This page collects calculated mean nearest-neighbour distance, density and Fermi velocity for 8 crystals of space group P3m1. The calculations used LDA as implemented in VASP.

\begin{tabular}{lrrr}
\hline
crystal & mean nearest-neighbour distance (Å) & density (g/cm³) & mean Fermi velocity (×10⁵ m/s) \\
\hline
GaCuO2 & 1.881 & 5.99 & 1.2 \\
LiBTe2 & 2.304 & 5.12 & 4.0 \\
Sn3C & 2.345 & 6.72 & 6.1 \\
MnPbAsP & 2.382 & 7.80 & 3.8 \\
TaNbP2 & 2.390 & 7.55 & 2.3 \\
GaCu & 2.498 & 8.26 & 9.2 \\
AlCu & 2.502 & 5.72 & 7.8 \\
TiAl2Ag & 2.760 & 5.53 & 2.4 \\
\hline
\end{tabular}

Of all entries, GaCu reaches the highest density with 8.26 g/cm³, while LiBTe2 stays at 5.12 g/cm³, the lowest value listed. No clear trend connects the Fermi velocity with the density here.